The table holds calculated mean nearest-neighbour distance, elastic constant C33 and elastic constant C44. It covers 20 crystals of space group R-3m. The method is SevenNet-l3i5, and the program is SevenNet 0.13.0.

\begin{tabular}{lrrr}
\hline
crystal & mean nearest-neighbour distance (Å) & C33 (GPa) & C44 (GPa) \\
\hline
Ca3La3Pb2 & 3.59 & 53.87 & 11 \\
Eu2TeSe & 3.15 & 45.89 & 29 \\
AuPt & 2.86 & 253.59 & 28 \\
BaNiSe2 & 2.80 & 72.01 & 21 \\
Cs4NbAlBr12 & 2.80 & 10.49 & 2 \\
MnNiTe2 & 2.67 & 110.43 & 41 \\
TiNbAl2Ru4 & 2.63 & 304.78 & 56 \\
Cu3Ru2 & 2.59 & 274.40 & 35 \\
LaTaSe2O2 & 2.51 & 212.12 & 41 \\
FeNi2Pt & 2.49 & 325.67 & 81 \\
Mg2InN & 2.44 & 77.54 & 10 \\
RbBiF4 & 2.42 & 62.50 & 19 \\
Mn2Ni4AuSi & 2.41 & 240.32 & 26 \\
CoNiW2Si2 & 2.39 & 272.39 & 58 \\
Hf5CN4 & 2.26 & 394.73 & 143 \\
Hf2Ti2CN3 & 2.20 & 426.61 & 161 \\
Ba2SrZr2Nb2O12 & 2.18 & 254.64 & 108 \\
Mg4Zn3O7 & 2.14 & 286.70 & 67 \\
NaAlO2 & 2.06 & 274.64 & 63 \\
Mg2Al3InO8 & 1.97 & 342.62 & 70 \\
\hline
\end{tabular}

Crystals with a larger mean nearest-neighbour distance mostly have a lower elastic constant C33. AuPt and RbBiF4 run against this tendency. The mean nearest-neighbour distance of AuPt is larger, at 2.86 Å against 2.42 Å. Yet its elastic constant C33 is higher, at 253.59 GPa against 62.50 GPa. The mean nearest-neighbour distance ranges from 1.97 Å for Mg2Al3InO8 to 3.59 Å for Ca3La3Pb2.